For 13 crystals of space group Imm2 that contain carbon, the density, density of states near the Fermi level and mean nearest-neighbour distance were calculated with PBE in GPAW 26.7.0 and are given in the table.

| crystal | density (g/cm³) | DOS within 0.2 eV of the Fermi level (states/eV per atom) | mean nearest-neighbour distance (Å) |
|---|---|---|---|
| WSi2C3 | 6.70 | 0.473 | 1.916 |
| NbSi2C3 | 4.37 | 0.415 | 1.938 |
| Si2C | 2.87 | 0.139 | 1.989 |
| Ge2C | 5.62 | 0.071 | 2.088 |
| Si3Ge2C | 3.84 | 0.082 | 2.095 |
| Ta2NbV2C5 | 9.80 | 0.456 | 2.147 |
| Ti2CN | 4.89 | 0.661 | 2.161 |
| Ge5C | 5.33 | 0.080 | 2.187 |
| Ti2Ta2NbC5 | 9.35 | 0.331 | 2.196 |
| WMoC2 | 12.08 | 0.185 | 2.200 |
| TaWC2 | 14.62 | 0.587 | 2.207 |
| TiTa3NbC5 | 11.19 | 0.311 | 2.214 |
| Hf2TiCN2 | 10.79 | 0.325 | 2.220 |

Where the density is higher, the mean nearest-neighbour distance is mostly larger too. The tendency fails for WSi2C3 and Si3Ge2C. Although WSi2C3 has the higher density (6.70 g/cm³ against 3.84 g/cm³), its mean nearest-neighbour distance is smaller (1.916 Å against 2.095 Å). Mean nearest-neighbour distance ranges from 1.916 Å for WSi2C3 to 2.220 Å for Hf2TiCN2. Since PBE usually gives slightly larger volumes than measured, its densities come out slightly low. These results say nothing about whether all the crystals can be made, and some are purely hypothetical.